# Calculated defect formation energy and density of states near the Fermi level for oxygen interstitials

This log entry collects the defect formation energy and density of states near the Fermi level of 15 oxygen interstitials, calculated at the PBEsol level in Quantum ESPRESSO.

| crystal | crystal structure | defect | defect formation energy (eV) | DOS within 0.4 eV of the Fermi level (states/eV per atom) |
|---|---|---|---|---|
| TiAl8Cu2Rh | P422 | O interstitial, cell of 25 atoms | -4.0 | 0.420 |
| Na6HgSb | P-6m2 | O interstitial, cell of 25 atoms | -3.6 | 0.332 |
| Fe3Pt | Cu3Au type | O interstitial, cell of 33 atoms | -1.8 | 1.053 |
| Sn | diamond | O interstitial, cell of 33 atoms | -1.4 | 0.083 |
| GaMo2C | P6_3/mmc | O interstitial, cell of 33 atoms | -0.7 | 0.548 |
| Fe3Ni | Cu3Au type | O interstitial, cell of 33 atoms | -0.4 | 1.320 |
| Ba2TiNbO6 | P4/mmm | O interstitial, cell of 31 atoms | -0.3 | 0.127 |
| ZnRu2Ge | P4/mmm | O interstitial, cell of 33 atoms | -0.1 | 0.732 |
| TaNbCN | P3m1 | O interstitial, cell of 37 atoms | 0.2 | 0.451 |
| HfIr3 | Cu3Au type | O interstitial, cell of 33 atoms | 0.5 | 0.637 |
| Ta2NbC3 | I4/mmm | O interstitial, cell of 31 atoms | 2.0 | 0.304 |
| NbC | I4/mmm | O interstitial, −0.8% biaxial strain in the (001) plane, cell of 33 atoms | 2.1 | 0.331 |
| Pt | fcc | O interstitial, cell of 28 atoms | 2.4 | 1.342 |
| MnB2 | P6/mmm | O interstitial, cell of 25 atoms | 3.3 | 0.386 |
| WN | WC type | O interstitial, cell of 37 atoms | 3.5 | 0.430 |

Plotted against each other, defect formation energy and density of states near the Fermi level scatter without a clear trend in this set. The 4 crystals that contain niobium have a mean density of states near the Fermi level of 0.303 states/eV per atom, against 0.662 states/eV per atom for the rest. These are neutral defects, with energies given for exchange of atoms with the pure elements.